**The minimum direct gap, ionisation energy, mean nearest-neighbour distance and surface energy of films with (001) faces**

Below you will find 11 films with (001) faces, each with its minimum direct gap, ionisation energy, mean nearest-neighbour distance and surface energy. These numbers were calculated, not measured: the method is PBEsol, and the program is VASP 6.6.1.

```
crystal       crystal structure    film  minimum direct gap (eV)  ionisation energy (eV)  mean nearest-neighbour distance (Å)  surface energy (J/m²)
OsS2(001)                  Pa-3  11.2 Å                    0.388                     5.0                                2.254                    1.6
ZrO2(001)              I4_1/amd  13.3 Å                    3.249                     6.0                                2.067                    1.2
AlGaO3(001)                C2/m  16.7 Å                    1.924                     6.7                                1.796                    1.3
SrS(001)              rock salt   9.0 Å                    2.395                     4.5                                2.957                    0.4
ZnSnO3(001)                C2/m   7.5 Å                    1.777                     7.7                                1.953                    0.9
ZnP2(001)              P4_12_12  18.4 Å                    1.663                     5.0                                2.223                    0.6
Li2PtF6(001)           P4_2/mnm  18.3 Å                    2.320                     6.9                                1.948                    0.3
SnF2(001)              P4_12_12  12.4 Å                    3.990                     5.7                                2.089                    0.2
SiGeO4(001)                P2_1   7.0 Å                    2.948                     8.1                                1.627                    1.6
MgO(001)              rock salt   8.4 Å                    3.633                     5.3                                2.097                    1.0
HfTiO4(001)                P2_1  15.1 Å                    2.560                     4.4                                1.969                    2.5
```

Crystals with a higher ionisation energy mostly have a smaller mean nearest-neighbour distance. Here is one case that does not fit: the ionisation energy is 5.3 eV for MgO(001) and 4.4 eV for HfTiO4(001), while the mean nearest-neighbour distance is 2.097 Å for MgO(001) and 1.969 Å for HfTiO4(001), so MgO(001) has the larger mean nearest-neighbour distance of the two. The highest ionisation energy belongs to SiGeO4(001) (8.1 eV), and the lowest to HfTiO4(001) (4.4 eV).